Using CP2K 2026.2, the maximum gap near the Fermi level and maximum atomic spin moment of the 15 point defects in crystals that contain oxygen collected in this table were computed with PBEsol.

\begin{tabular}{lrrrr}
\hline
crystal & crystal structure & defect & max. gap near the Fermi level (eV) & max. spin moment of an atom (μB) \\
\hline
Ga2O3 & C2/m & 16.7\% N & 0.77 & 0.923 \\
MgV2O6 & C2/m & 16.7\% N & 0.97 & 0.890 \\
BaSb2O6 & P-31m & Sb vacancy, cell of 26 atoms & 2.13 & 0.724 \\
CrClO & – & 12.5\% N, sheet & 0.57 & 3.068 \\
Mg5CdO6 & C2/m & Mg vacancy (site 2 of 3), cell of 23 atoms & 2.79 & 0.289 \\
Al3InO6 & R3 & 16.7\% N & 2.28 & 0.821 \\
NaFeO2 & P4\_12\_12 & Fe vacancy, cell of 31 atoms & 0.60 & 3.613 \\
MgO & rock salt & close pair of N dopants, cell of 32 atoms & 3.00 & 0.850 \\
ZrHfO4 & Pc & Cu-doped, cell of 24 atoms & 3.06 & 0.574 \\
AlPO4 & I-4 & Pb-doped, −1\% biaxial strain in the (001) plane, cell of 48 atoms & 3.90 & 0.440 \\
MgSiO3 & Cmcm & Ga-doped, cell of 30 atoms & 4.30 & 0.110 \\
TaV2SbO10 & P4 & V vacancy, cell of 27 atoms & 0.72 & 1.316 \\
NaLiNb2O6 & R3 & Na vacancy, cell of 39 atoms & 2.94 & 0.087 \\
LaOF & P4/nmm & La interstitial, cell of 25 atoms & 2.93 & 0.627 \\
HfWO5 & Pmc2\_1 & 10\% P & 0.68 & 0.920 \\
\hline
\end{tabular}

At the upper end of the range of maximum gap near the Fermi level lies Ga-doped MgSiO3 with 4.30 eV, and at the lower end CrClO with 12.5% N with 0.57 eV. In most cases, a larger maximum atomic spin moment goes together with a smaller maximum gap near the Fermi level. One deviation concerns MgO (close pair of N dopants) and the Mg vacancy in Mg5CdO6, where the maximum atomic spin moment is larger for MgO (close pair of N dopants) (0.850 μB, compared with 0.289 μB for the Mg vacancy in Mg5CdO6) but the maximum gap near the Fermi level of MgO (close pair of N dopants) (3.00 eV) is larger than that of the Mg vacancy in Mg5CdO6 (2.79 eV). A further counterexample is given by Pb-doped AlPO4 relative to the Na vacancy in NaLiNb2O6. Here the larger maximum atomic spin moment belongs to Pb-doped AlPO4 (0.440 μB vs. 0.087 μB), and yet Pb-doped AlPO4 has a larger maximum gap near the Fermi level, 3.90 eV as opposed to 2.94 eV.